Crystals of space group P-3m1 that contain oxygen compared by elastic constant C44, electronic permittivity and elastic constant C13

For 18 crystals of space group P-3m1 that contain oxygen we calculated the elastic constant C44, electronic permittivity and elastic constant C13 with PBEsol, using VASP. The results are collected in the table below.

\begin{tabular}{lrrr}
\hline
crystal & C44 (GPa) & electronic relative permittivity & C13 (GPa) \\
\hline
Rb2BaMgP2O8 & 26.59 & 3.0 & 23.77 \\
Mg3ZnGe2O8 & 54.37 & 3.4 & 65.93 \\
ScInW2O8 & 12.74 & 3.7 & 20.32 \\
Ca2MgO3 & 86.24 & 3.7 & 67.71 \\
Sr2CaO3 & 68.71 & 3.9 & 59.67 \\
BaSr2O3 & 53.98 & 4.1 & 56.77 \\
Ba3HfSn2O9 & 101.98 & 4.6 & 96.60 \\
Sc2O3 & 98.17 & 5.2 & 129.40 \\
Th2ZrO6 & 122.13 & 5.3 & 158.99 \\
La2SO2 & 64.48 & 5.4 & 73.16 \\
Sr3HfTi2O9 & 119.01 & 5.6 & 113.75 \\
Sr3ZrTi2O9 & 115.50 & 5.6 & 112.61 \\
La2SeO2 & 62.18 & 5.8 & 68.21 \\
ScInAg2O4 & 12.10 & 5.9 & 91.38 \\
Ba3ZrTi2O9 & 108.21 & 6.0 & 98.44 \\
ScGaCu2O4 & 22.89 & 6.1 & 108.93 \\
YBiO3 & 61.74 & 6.1 & 102.23 \\
Ce2SnO6 & 101.58 & 7.6 & 160.60 \\
\hline
\end{tabular}

Of the crystals listed, Ce2SnO6 has the highest electronic permittivity (7.6) and Rb2BaMgP2O8 has the lowest electronic permittivity (3.0). In most rows, a higher electronic permittivity is paired with a higher elastic constant C13. Treat this as a tendency, not a rule.

ScInAg2O4 and Sc2O3 go against this tendency. The electronic permittivity of ScInAg2O4 (5.9) is higher than that of Sc2O3 (5.2), yet its elastic constant C13 (91.38 GPa) is lower than the elastic constant C13 of Sc2O3 (129.40 GPa). Group the rows into the 3 crystals that contain magnesium and the rest. The first group has a mean electronic permittivity of 3.4, the second a mean of 5.4. Th2ZrO6 and La2SO2 have nearly the same electronic permittivity (5.3 and 5.4), but clearly different elastic constant C13: 158.99 GPa against 73.16 GPa.

Calculations of this kind do not tell us whether all of these crystals can be made, and some of them exist only on paper.